### Table of surface energy, ionisation energy, mean nearest-neighbour distance and band gap for films with (0001) faces that contain oxygen

The table below covers 8 films with (0001) faces that contain oxygen. For each one it gives the surface energy, ionisation energy, mean nearest-neighbour distance and band gap as I computed them with PBEsol in VASP 6.6.1.

```
crystal       crystal structure    film  surface energy (J/m²)  ionisation energy (eV)  mean nearest-neighbour distance (Å)  band gap (eV)
CO2(0001)                P3_221   4.6 Å                   −0.7                    9.25                               1.2933           5.40
SiO2(0001)               P3_121  12.7 Å                    2.4                    8.37                               1.6020           3.73
GeO2(0001)               P3_221   5.7 Å                    1.7                    8.15                               1.6998           2.09
LiNbO3(0001)                R-3  18.9 Å                    0.3                    6.75                               1.9260           3.97
In2O3(0001)                R-3c   9.7 Å                    1.2                    6.59                               2.0827           1.43
LuOF(0001)                 R-3m  12.4 Å                    1.2                    6.53                               2.2533           4.44
Al2O3(0001)                R-3c   4.3 Å                    1.9                    5.56                               1.7427           3.40
Bi2O3(0001)                R-3c   4.6 Å                    0.5                    4.62                               2.1521           1.94
```

CO2(0001) has the highest ionisation energy in the table at 9.25 eV, and Bi2O3(0001) has the lowest ionisation energy at 4.62 eV. I see a tendency for a higher ionisation energy to come with a smaller mean nearest-neighbour distance, with a few entries that don't follow it. It doesn't hold for every pair. For In2O3(0001) I get an ionisation energy of 6.59 eV and a mean nearest-neighbour distance of 2.0827 Å, for Al2O3(0001) an ionisation energy of 5.56 eV and a mean nearest-neighbour distance of 1.7427 Å, so In2O3(0001) has the higher ionisation energy but its mean nearest-neighbour distance is larger.